**Computed values of density, formation energy and mean nearest-neighbour distance for crystals of space group I4/mmm that contain nickel**

My calculations with PBEsol in Quantum ESPRESSO gave the density, formation energy and mean nearest-neighbour distance of the 8 crystals of space group I4/mmm that contain nickel shown in the table.

| crystal | density (g/cm³) | formation energy (eV/atom) | mean nearest-neighbour distance (Å) |
|---|---|---|---|
| Al4Ni | 3.839 | -0.26 | 2.60 |
| Co2NiSi6 | 5.063 | -0.55 | 2.29 |
| Ni2Si | 6.668 | -0.42 | 2.28 |
| CoNi2Si6 | 5.004 | -0.52 | 2.30 |
| VNi3 | 8.758 | -0.26 | 2.46 |
| Y2NiO4 | 6.218 | -2.64 | 2.02 |
| TaNi3 | 12.460 | -0.38 | 2.54 |
| NbNi3 | 9.389 | -0.32 | 2.54 |

- The crystals VNi3 -0.26 eV/atom, NbNi3 -0.32 eV/atom, TaNi3 -0.38 eV/atom differ only in one element, which moves down a group. Along this series the formation energy decreases every time.
- In general I found that a higher formation energy goes together with a larger mean nearest-neighbour distance, but not in every case.
- An example that breaks the pattern is VNi3 compared with TaNi3. Its formation energy (-0.26 eV/atom) is higher than that of TaNi3 (-0.38 eV/atom), and still its mean nearest-neighbour distance (2.46 Å) is smaller than the 2.54 Å of TaNi3.